# Computed effective hole mass and effective electron mass of selected crystals that contain germanium

We computed the effective hole mass and effective electron mass of 8 crystals that contain germanium with LDA in SIESTA. The values are listed below. All structures were taken from an earlier relaxation with rVV10. The mean atomic mass in the table is not a result of the calculations. It follows directly from the chemical formula.

```json
[
  {"crystal": "ZnGeSn2O4", "structure": "P4/nmm", "hole mass (mₑ)": 1.398, "electron mass (mₑ)": 0.427, "mean atomic mass (u)": 55},
  {"crystal": "Ge3Sn5O8", "structure": "Cm", "hole mass (mₑ)": 1.922, "electron mass (mₑ)": 0.404, "mean atomic mass (u)": 59},
  {"crystal": "GeO", "structure": "Cmce", "hole mass (mₑ)": 1.413, "electron mass (mₑ)": 0.382, "mean atomic mass (u)": 44},
  {"crystal": "GeSnBr4", "structure": "P4/nmm", "hole mass (mₑ)": 0.357, "electron mass (mₑ)": 0.321, "mean atomic mass (u)": 85},
  {"crystal": "ScGe2SbTe5", "structure": "P3m1", "hole mass (mₑ)": 0.162, "electron mass (mₑ)": 0.310, "mean atomic mass (u)": 106},
  {"crystal": "GeBi2Sb2S7", "structure": "P3m1", "hole mass (mₑ)": 0.401, "electron mass (mₑ)": 0.209, "mean atomic mass (u)": 80},
  {"crystal": "GeBi2Te4", "structure": "R-3m", "hole mass (mₑ)": 0.099, "electron mass (mₑ)": 0.122, "mean atomic mass (u)": 143},
  {"crystal": "GeBiSbTe4", "structure": "R-3m", "hole mass (mₑ)": 0.075, "electron mass (mₑ)": 0.097, "mean atomic mass (u)": 131}
]
```

In most cases, a larger effective electron mass goes together with a larger effective hole mass. ZnGeSn2O4 is an exception to this trend: its effective electron mass is larger than that of Ge3Sn5O8 (0.427 mₑ against 0.404 mₑ), yet its effective hole mass is smaller (1.398 mₑ against 1.922 mₑ). For the 3 crystals that contain bismuth, the mean effective electron mass comes to 0.143 mₑ. The other crystals give a mean of 0.369 mₑ.